Calculated values of minimum direct gaps across crystals that contain oxygen

What follows is a table of minimum direct gaps for 13 crystals that contain oxygen, computed with VASP at the r2SCAN+rVV10 level. The geometries come from an earlier relaxation with LDA and were kept as they were for the present calculations. No calculation is needed for the mean atomic mass, which is obtained from the composition given by the formula.

```
crystal                minimum direct gap (eV)  mean atomic mass (u)
La2Ag2Ge3O10 (I4/mmm)                    1.476                 51.26
La2Hf3Ag2O10 (I4/mmm)                    2.223                 69.94
La2Ti3Ag2O10 (I4/mmm)                    2.280                 46.89
La2Zr3Ag2O10 (I4/mmm)                    2.291                 54.54
TaInPb2O6 (P4/mmm)                       2.714                 80.62
Sc2AlBiO6 (R3)                           3.095                 42.19
Zn4WO7 (F-43m)                           3.162                 46.45
ZrHf2TiO8 (Pmm2)                         3.285                 52.01
Li2TaNbO6 (R-3)                          3.451                 38.37
Li2TaNbO6 (C2/m)                         4.165                 38.37
LuYAl2O6 (I-42m)                         4.357                 41.38
LaLuAl2O6 (I-42m)                        4.371                 46.38
ZnAl2O4 (spinel)                         4.897                 26.19
```

A larger minimum direct gap mostly goes together with a lower mean atomic mass in this set, with some exceptions. An example that runs the other way is TaInPb2O6, whose minimum direct gap of 2.714 eV is larger than the 1.476 eV of La2Ag2Ge3O10, while its mean atomic mass, 80.62 u, is higher than the 51.26 u found for La2Ag2Ge3O10. The minimum direct gap is largest for ZnAl2O4, with 4.897 eV, and smallest for La2Ag2Ge3O10, with 1.476 eV.